## Formation energy, density and volume per atom of crystals that contain tin from calculation

For 16 crystals that contain tin, the table reports formation energy, density and volume per atom. All entries come from SevenNet-l3i5 calculations run in SevenNet 0.13.0.

```
crystal      structure  formation energy (eV/atom)  density (g/cm³)  volume per atom (Å³)
HfRuSn2O6         C2/m                       −1.69              7.8                 13.06
TiGe2SnO6       P4/mmm                       −1.44              5.5                 12.38
Zn2SnO3         I4/mmm                       −1.00              6.5                 12.69
SiSnC2             R3m                        0.41              5.4                 13.20
ZnAg2SnS4         Ama2                       −0.38              4.6                 23.80
Ge2SnS3         I4/mmm                       −0.26              4.5                 22.26
HfSnPb2O6        Fm-3m                       −1.97              9.5                 14.18
TiSnPb2O6          R3m                       −1.83              8.3                 13.53
Ba2SnO4         I4/mmm                       −2.34              6.3                 17.13
CuAg2Sn           Pmm2                        0.04              9.2                 17.92
FeCu2SnSe4       I-42m                       −0.27              5.5                 23.50
In2PdSn           P3m1                       −0.19              7.8                 24.13
Zr10AlSnPb6      P-31m                       −0.35              9.2                 23.03
Si5GeSnC5           Pm                        0.19              4.3                 12.56
Ba2TiSnO6       P4/mmm                       −2.64              6.4                 13.89
Fe4Ge7Sn          Amm2                       −0.06              7.8                 15.11
```

Sorted by formation energy, the crystals fall in no recognizable order of volume per atom. Mean volume per atom: 13.84 Å³ for the 7 crystals that contain oxygen, 19.50 Å³ for the others.